### Crystals that contain carbon and their density and net spin moment per atom

The following table contains calculated density and net spin moment per atom for 11 crystals that contain carbon. All calculations used PBE and were run in VASP 6.6.1.

```
crystal            density (g/cm³)  net moment per atom (μB)
Ti5TaC4 (P3m1)               6.198                       0.1
TmNi2B2C (I4/mmm)            8.197                       0.2
TaCrMoC3 (P3m1)              9.936                       0.3
GdY2SbC (P4/mmm)             6.643                       1.4
CaFeCO2 (P4/mmm)             4.115                       0.3
VCrCN (R3m)                  6.044                       0.4
Mn3IrC (P-4m2)              10.734                       0.0
Mn3ZnC (Pm-3m)               6.943                       1.4
CoAuC2 (Amm2)                8.473                       0.4
Ti6NbCrC4 (P-6m2)            5.246                       0.2
Hf4Cr2CN (P-3m1)            11.294                       0.6
```

For the crystals considered here, knowing the net spin moment per atom gives little indication of the density. Hf4Cr2CN shows the highest density of all entries, 11.294 g/cm³. At the other end of the range lies CaFeCO2, with 4.115 g/cm³.

With PBE, volumes typically come out slightly larger than in experiment, and densities therefore slightly smaller. The calculations say nothing about whether all of these crystals can be made. Some of them have so far been described only on paper.